# Point defects in crystals that contain oxygen: outward shift of the neighbours, maximum shift of a host atom and gap between filled and empty levels from calculations

For 13 point defects in crystals that contain oxygen we calculated the outward shift of the neighbours, maximum shift of a host atom and gap between filled and empty levels with PBEsol in the unnamed plane-wave code, and the table collects the results.

<table>
<tr><th>crystal</th><th>crystal structure</th><th>defect</th><th>mean outward shift of neighbours (Å)</th><th>max. shift of a host atom (Å)</th><th>gap between filled and empty levels (eV)</th></tr>
<tr><td>Zn3CdO4</td><td>P3m1</td><td>O vacancy (site 2 of 4), cell of 31 atoms</td><td>-0.141</td><td>0.3</td><td>0.229</td></tr>
<tr><td>LaOF</td><td>R-3m</td><td>F vacancy, cell of 23 atoms</td><td>-0.012</td><td>0.0</td><td>0.654</td></tr>
<tr><td>Mg6NiO8</td><td>Fm-3m</td><td>Ni-on-Mg antisite, cell of 30 atoms</td><td>-0.009</td><td>0.0</td><td>0.244</td></tr>
<tr><td>LaBi2IO4</td><td>P4/mmm</td><td>I vacancy, cell of 31 atoms</td><td>0.004</td><td>0.0</td><td>0.000</td></tr>
<tr><td>ZrHfO4</td><td>Pc</td><td>Zr-on-Hf antisite, cell of 24 atoms</td><td>0.009</td><td>0.0</td><td>3.923</td></tr>
<tr><td>AlIn2Cu3O6</td><td>C2/m</td><td>Cu vacancy (4-fold site), cell of 35 atoms</td><td>0.054</td><td>0.1</td><td>0.000</td></tr>
<tr><td>WMoO6</td><td>Pc</td><td>O vacancy (site 1 of 6), cell of 31 atoms</td><td>0.059</td><td>0.4</td><td>0.000</td></tr>
<tr><td>Ca3GeO</td><td>Imma</td><td>Ca vacancy (11-fold site), cell of 29 atoms</td><td>0.092</td><td>0.4</td><td>0.000</td></tr>
<tr><td>In2O3</td><td>Pbca</td><td>In vacancy (site 1 of 2), cell of 39 atoms</td><td>0.174</td><td>0.3</td><td>0.000</td></tr>
<tr><td>Cd2SiGeO6</td><td>R3</td><td>Cd-on-Ge antisite, cell of 40 atoms</td><td>0.206</td><td>0.3</td><td>0.352</td></tr>
<tr><td>Ti2MnCdO6</td><td>Pc</td><td>Ti vacancy (site 2 of 2), cell of 39 atoms</td><td>0.221</td><td>0.6</td><td>0.469</td></tr>
<tr><td>MgZnO2</td><td>P-4m2</td><td>Zn vacancy, cell of 31 atoms</td><td>0.247</td><td>0.3</td><td>0.000</td></tr>
<tr><td>ScZrTaO6</td><td>P4_2nm</td><td>Ta vacancy, cell of 35 atoms</td><td>0.310</td><td>0.9</td><td>0.209</td></tr>
</table>

In this table there is no clear connection between the gap between filled and empty levels and the maximum shift of a host atom.